**Formation energy, net spin moment per atom and volume per atom of crystals of three elements**

Each row of the table is one of 11 crystals of three elements, and the columns give the formation energy, net spin moment per atom and volume per atom. These values were obtained by calculation with PBE in VASP 6.6.1.

```json
[
  {"crystal": "Ca6NiAu7 (R-3)", "formation energy (eV/atom)": -0.70, "net moment per atom (μB)": 0.000, "volume per atom (Å³)": 23.0},
  {"crystal": "Fe3Co3S8 (R-3m)", "formation energy (eV/atom)": -0.42, "net moment per atom (μB)": 0.244, "volume per atom (Å³)": 14.6},
  {"crystal": "Ti4Al11Ni (P4mm)", "formation energy (eV/atom)": -0.39, "net moment per atom (μB)": 0.047, "volume per atom (Å³)": 15.5},
  {"crystal": "Mn6Ni5Pt (P2/m)", "formation energy (eV/atom)": -0.09, "net moment per atom (μB)": 2.207, "volume per atom (Å³)": 12.9},
  {"crystal": "Mn4FeC2 (P1)", "formation energy (eV/atom)": -0.03, "net moment per atom (μB)": 0.000, "volume per atom (Å³)": 9.1},
  {"crystal": "V3Fe3C4 (Amm2)", "formation energy (eV/atom)": 0.19, "net moment per atom (μB)": 0.000, "volume per atom (Å³)": 9.2},
  {"crystal": "Nb4Mn5Mo6 (P4_2/mnm)", "formation energy (eV/atom)": 0.03, "net moment per atom (μB)": 0.000, "volume per atom (Å³)": 14.9},
  {"crystal": "K5Mn2Tl11 (Amm2)", "formation energy (eV/atom)": 0.02, "net moment per atom (μB)": 0.423, "volume per atom (Å³)": 35.2},
  {"crystal": "Zn5Cd6Ni2 (I-43m)", "formation energy (eV/atom)": -0.06, "net moment per atom (μB)": 0.000, "volume per atom (Å³)": 17.0},
  {"crystal": "Hf10FeSb5 (I422)", "formation energy (eV/atom)": -0.45, "net moment per atom (μB)": 0.081, "volume per atom (Å³)": 21.0},
  {"crystal": "GaFe2B2 (P6_3/mmc)", "formation energy (eV/atom)": -0.21, "net moment per atom (μB)": 0.464, "volume per atom (Å³)": 9.8}
]
```

If you look for a link between formation energy and net spin moment per atom here, you will not find a clear one.